**Calculated electron mean free path at 300 K and density of states near the Fermi level of crystals that contain hafnium**

Listed below are the electron mean free path at 300 K and density of states near the Fermi level of 12 crystals that contain hafnium. The numbers come from calculations with PBEsol as the method and the unnamed code as the code.

| crystal | electron mean free path at 300 K (nm) | DOS within 0.2 eV of the Fermi level (states/eV per atom) |
|---|---|---|
| HfTaC2 (P4/mmm) | 6.98 | 0.267 |
| Hf3CuN4 (Pm-3m) | 7.30 | 0.289 |
| HfP (P6_3/mmc) | 12.11 | 0.242 |
| Hf2TiCN2 (P3m1) | 6.02 | 0.299 |
| ZrHfC2 (P-6m2) | 19.16 | 0.138 |
| HfNb3N4 (P-6m2) | 12.52 | 0.187 |
| HfTiCN (R3m) | 7.56 | 0.296 |
| HfTi2CN2 (P-3m1) | 6.07 | 0.332 |
| ZrHfNb2N4 (P3m1) | 4.24 | 0.311 |
| HfTiC2 (P4/mmm) | 16.42 | 0.151 |
| HfTa3C4 (Pmmm) | 5.18 | 0.316 |
| Hf2InC (R-3m) | 16.27 | 0.246 |

As a rule, where the electron mean free path at 300 K is longer, the density of states near the Fermi level is lower. The electron mean free path at 300 K of HfTiCN is longer than that of HfTaC2, 7.56 nm compared with 6.98 nm, and still its density of states near the Fermi level is higher: 0.296 states/eV per atom for HfTiCN, 0.267 states/eV per atom for HfTaC2. The highest density of states near the Fermi level in this set belongs to HfTi2CN2 (0.332 states/eV per atom) and the lowest to ZrHfC2 (0.138 states/eV per atom).